For 8 films with (111) faces, the ionisation energy, electron affinity and band gap were computed with PBE using Quantum ESPRESSO, and the results are given in the table. The crystal structures were relaxed beforehand with PBEsol.

| crystal | crystal structure | film | ionisation energy (eV) | electron affinity (eV) | band gap (eV) |
|---|---|---|---|---|---|
| Ca2OsH6(111) | Fm-3m | 8.3 Å | 3.783 | 1.22 | 2.6 |
| Na2Te(111) | antifluorite | 8.4 Å | 4.149 | 1.95 | 2.2 |
| Si3H(111) | – | 9 Å, H-capped, H at the surface | 4.825 | 3.71 | 1.1 |
| Si(111) | diamond | 15.7 Å, H-capped | 4.759 | 3.87 | 0.9 |
| Ge(111) | diamond | 16.4 Å, H-capped | 4.376 | 4.07 | 0.3 |
| Cu2O(111) | Pn-3m | 9.8 Å | 4.763 | 4.18 | 0.6 |
| Si3Cl(111) | – | 9 Å, H-capped, Cl at the surface | 5.700 | 4.77 | 0.9 |
| Si3F(111) | – | 9 Å, H-capped, F at the surface | 6.628 | 5.75 | 0.9 |

Values of the band gap extend from 2.6 eV in the case of Ca2OsH6(111) to 0.3 eV in the case of Ge(111). In most cases, a crystal with a larger band gap than another has the smaller electron affinity of the two. Compared with Ge(111), Si3F(111) has a larger band gap (0.9 eV versus 0.3 eV) but a larger electron affinity (5.75 eV versus 4.07 eV), contrary to the general pattern.